Crystals that contain potassium and their net spin moments per atom

We look at the net spin moments per atom of 10 crystals that contain potassium. The numbers are calculated, not measured. The method is r2SCAN, and the program is VASP 6.6.1. The atomic positions and cells had already been relaxed with PBE+U. Mean atomic mass needs no calculation of the crystal. The formula fixes it.

```json
[
  {"crystal": "KMn4Cr3O12", "structure": "Im-3", "net moment per atom (μB)": 1.15, "mean atomic mass (u)": 30},
  {"crystal": "K2V4O9", "structure": "C2/m", "net moment per atom (μB)": 0.27, "mean atomic mass (u)": 28},
  {"crystal": "K2VS2O7", "structure": "P2_12_12", "net moment per atom (μB)": 0.25, "mean atomic mass (u)": 25},
  {"crystal": "K3V2NiO8", "structure": "P-3m1", "net moment per atom (μB)": 0.21, "mean atomic mass (u)": 29},
  {"crystal": "KV2O5", "structure": "Pmmn", "net moment per atom (μB)": 0.12, "mean atomic mass (u)": 28},
  {"crystal": "K2Cr2Ge2O7", "structure": "P1", "net moment per atom (μB)": 0.00, "mean atomic mass (u)": 34},
  {"crystal": "RbKNiF4", "structure": "P4/mmm", "net moment per atom (μB)": 0.00, "mean atomic mass (u)": 37},
  {"crystal": "KInNiF6", "structure": "Imma", "net moment per atom (μB)": 0.00, "mean atomic mass (u)": 36},
  {"crystal": "KCo4SbO7", "structure": "Cmc2_1", "net moment per atom (μB)": 0.00, "mean atomic mass (u)": 39},
  {"crystal": "K2Co2O3F2", "structure": "Cm", "net moment per atom (μB)": 0.00, "mean atomic mass (u)": 31}
]
```

Look at the mean atomic mass and the net spin moment per atom side by side. Where the mean atomic mass is higher, the net spin moment per atom is mostly smaller. An exception appears with KMn4Cr3O12 and KV2O5. Of the two, KMn4Cr3O12 has the higher mean atomic mass: 30 u versus 28 u. Its net spin moment per atom, however, is larger: 1.15 μB versus 0.12 μB.

These results do not tell us which crystals can be made. Some of the crystals exist only on paper.